SIESTA calculations at the PBEsol level gave the densities of states at the Fermi level of the 9 crystals that contain cobalt listed here. Mean atomic masses are taken from the formula and were not calculated.

| crystal | DOS at the Fermi level (states/eV per atom) | mean atomic mass (u) |
|---|---|---|
| La2TiCoO6 (Fm-3m) | 0.21 | 48 |
| MnCo2 (CdI2 type) | 1.56 | 58 |
| VCo2 (CdI2 type) | 1.34 | 56 |
| CoB (Pnma) | 0.10 | 35 |
| Co3Pt3Mo2 (Pmmm) | 1.27 | 119 |
| NbCo2 (CdI2 type) | 1.12 | 70 |
| Co3Ni3Mo2 (Pmmm) | 1.19 | 68 |
| CoSi2 (fluorite) | 0.34 | 38 |
| Lu2TiCoO6 (Fm-3m) | 0.23 | 55 |

The density of states at the Fermi level is highest for MnCo2 (1.56 states/eV per atom) and lowest for CoB (0.10 states/eV per atom). As a rule, a higher mean atomic mass goes with a higher density of states at the Fermi level in this table. NbCo2 runs against this: its mean atomic mass is higher than that of VCo2 (70 u against 56 u), but its density of states at the Fermi level is lower (1.12 states/eV per atom against 1.34 states/eV per atom). Co3Pt3Mo2 and MnCo2 also deviate. The mean atomic mass of Co3Pt3Mo2 is higher (119 u against 58 u), but its density of states at the Fermi level, 1.27 states/eV per atom, is lower than the 1.56 states/eV per atom of MnCo2. VCo2 (56 u) and Lu2TiCoO6 (55 u) nearly match in mean atomic mass. In density of states at the Fermi level they differ clearly, 1.34 states/eV per atom against 0.23 states/eV per atom.